## Crystals of three elements: elastic constant C33 and longitudinal speed of sound

Below are the elastic constant C33 and longitudinal speed of sound for 10 crystals of three elements. I computed every value with SevenNet-0 in SevenNet.

\begin{tabular}{lrrr}
\hline
crystal & structure & C33 (GPa) & longitudinal speed of sound (km/s) \\
\hline
SnPb3Se4 & P4/mmm & 99 & 2.99 \\
LiTaSe2 & P6\_3/mmc & 94 & 3.48 \\
TiTaW2 & P4mm & 254 & 3.91 \\
Co2CuAg & P-6m2 & 232 & 4.80 \\
Mg6ZnSe7 & R-3m & 117 & 4.89 \\
Fe2CoPd & P-6m2 & 410 & 5.16 \\
La3AlO6 & R-3 & 128 & 5.39 \\
ZnGeN2 & R3m & 296 & 6.50 \\
Zr3GeO8 & R-3m & 280 & 7.26 \\
TaSi7C8 & R3m & 407 & 8.74 \\
\hline
\end{tabular}

Of all rows, TaSi7C8 shows the highest longitudinal speed of sound, at 8.74 km/s. The lowest longitudinal speed of sound belongs to SnPb3Se4, at 2.99 km/s. I see a tendency for the elastic constant C33 to be higher where the longitudinal speed of sound is higher. I note Zr3GeO8 as an exception. Against Fe2CoPd, it has the higher longitudinal speed of sound (7.26 km/s against 5.16 km/s), while its elastic constant C33 is lower (280 GPa against 410 GPa). There is one more case of this kind. Although the longitudinal speed of sound of Mg6ZnSe7 (4.89 km/s) is higher than that of TiTaW2 (3.91 km/s), the elastic constant C33 of Mg6ZnSe7 is lower, 117 GPa compared with 254 GPa for TiTaW2. Averaged over the 3 crystals that contain selenium, the longitudinal speed of sound is 3.79 km/s. For the rest it is 5.97 km/s.